Point defects in crystals that contain germanium and their density of states near the Fermi level and defect formation energy

The following table gives the density of states near the Fermi level and defect formation energy for 12 point defects in crystals that contain germanium. Every entry is the result of a PBEsol calculation performed with VASP 6.6.1.

\begin{tabular}{lrrrr}
\hline
crystal & crystal structure & defect & DOS within 0.4 eV of the Fermi level (states/eV per atom) & defect formation energy (eV) \\
\hline
SrGeO3 & cubic perovskite & Sr vacancy, cell of 39 atoms & 0.3 & 8.74 \\
MoSiGe & I4mm & Mo vacancy, cell of 26 atoms & 0.2 & 3.16 \\
GeSn & zinc blende & Sn vacancy, cell of 31 atoms & 0.3 & 2.50 \\
Si5Ge2C & Pmm2 & Si vacancy (site 3 of 3), cell of 31 atoms & 0.2 & 2.41 \\
WMoSi2Ge2 & P4mm & Si vacancy (next to 5 Ge, 4 Mo and 1 W), cell of 23 atoms & 0.4 & 2.40 \\
Ge5Sn & P2/m & Sn vacancy, cell of 23 atoms & 0.2 & 2.40 \\
Ge7C & P3m1 & Ge vacancy (site 7 of 7), cell of 31 atoms & 0.2 & 2.30 \\
Si2Ge3C & Cm & Si vacancy (next to 1 C), cell of 35 atoms & 0.2 & 2.20 \\
Pt8Si3Ge & P2/m & Pt vacancy (next to 1 Ge, 6 Pt and 3 Si), cell of 23 atoms & 0.3 & 1.69 \\
Ni2Pt2Si3Ge & Pm & Si vacancy (next to 4 Ni and 1 Pt), cell of 31 atoms & 0.3 & 1.60 \\
NbGe2 & P6\_222 & Nb-on-Ge antisite, cell of 27 atoms & 0.4 & 0.86 \\
Si4Ge3C & Amm2 & F interstitial, cell of 33 atoms & 0.2 & -3.54 \\
\hline
\end{tabular}

No crystal in the table exceeds the Sr vacancy in SrGeO3 in defect formation energy (8.74 eV), and none falls below the F interstitial in Si4Ge3C (-3.54 eV). I can see no clear relation between defect formation energy and density of states near the Fermi level in this table.

For the defect energies, I take the pure elements as the source and sink of atoms and consider only neutral defects.